# Densities of states near the Fermi level in a set of crystals of space group P-62m

Below are densities of states near the Fermi level for 8 crystals of space group P-62m. They come from calculations with PBE, carried out in ABINIT. These calculations start from structures relaxed earlier with PBEsol. The mean atomic mass column comes from the formulas, not from the calculations.

| crystal | DOS within 0.2 eV of the Fermi level (states/eV per atom) | mean atomic mass (u) |
|---|---|---|
| Sc6FeSb2 | 1.0 | 63 |
| Sc6VTe2 | 0.7 | 64 |
| Sc6NiTe2 | 1.3 | 65 |
| Sc6CoTe2 | 1.2 | 65 |
| HfMnB | 0.6 | 81 |
| HfFeB | 0.5 | 82 |
| HfCoB | 0.3 | 83 |
| HfRuB | 0.2 | 97 |

Of all entries, Sc6NiTe2 shows the highest density of states near the Fermi level (1.3 states/eV per atom) and HfRuB the lowest (0.2 states/eV per atom). Crystals with a higher mean atomic mass tend to have a lower density of states near the Fermi level, though not in every case.

The tendency does not hold for Sc6NiTe2 and Sc6FeSb2. Although Sc6NiTe2 has the higher mean atomic mass, 65 u compared with 63 u, its density of states near the Fermi level of 1.3 states/eV per atom is higher than the 1.0 states/eV per atom of Sc6FeSb2. Taking the 4 crystals that contain boron separately, their mean density of states near the Fermi level comes to 0.4 states/eV per atom, while the others average 1.1 states/eV per atom.